Crystals of two elements and their calculated density, bulk modulus and volume per atom

Listed below are the density, bulk modulus and volume per atom of 13 crystals of two elements. The numbers come from calculations with PBE as the method and the unnamed code as the code. The mean atomic mass in the table is not a calculated result but follows directly from the formula.

| crystal | density (g/cm³) | mean atomic mass (u) | bulk modulus (GPa) | volume per atom (Å³) |
|---|---|---|---|---|
| Be12Pt (I4/mmm) | 4.587 | 23.33 | 133.91 | 8.445 |
| Na2Zn (I4/mcm) | 2.248 | 37.12 | 13.80 | 27.414 |
| NbSi2 (P6_222) | 5.598 | 49.69 | 175.23 | 14.739 |
| SiGe (zinc blende) | 3.810 | 50.36 | 73.82 | 21.948 |
| NbN (WC type) | 8.111 | 53.46 | 313.57 | 10.945 |
| Sn3N4 (P31c) | 5.615 | 58.88 | 110.33 | 17.412 |
| SnS2 (Fd-3m) | 4.136 | 60.94 | 37.83 | 24.471 |
| NbMn (Cmmm) | 8.393 | 73.92 | 181.00 | 14.626 |
| WSi2 (P6_422) | 9.757 | 80.00 | 220.34 | 13.615 |
| Si3Sn5 (P-43m) | 4.689 | 84.73 | 48.79 | 30.002 |
| LiBi (P4/mmm) | 7.474 | 107.96 | 35.22 | 23.987 |
| Ag3Sb (Cu3Au type) | 9.335 | 111.34 | 80.07 | 19.805 |
| TlBr (rock salt) | 6.073 | 142.14 | 16.09 | 38.864 |

In most pairs of crystals, the one with the higher bulk modulus has the smaller volume per atom. The tendency does not hold for NbMn compared with Be12Pt. With 181.00 GPa its bulk modulus is higher than the 133.91 GPa of Be12Pt, while its volume per atom of 14.626 Å³ is larger than 8.445 Å³. The volume per atom spans from 8.445 Å³ for Be12Pt to 38.864 Å³ for TlBr. Splitting the table into the 3 crystals that contain niobium and the rest gives mean volume per atom values of 13.437 Å³ and 22.596 Å³.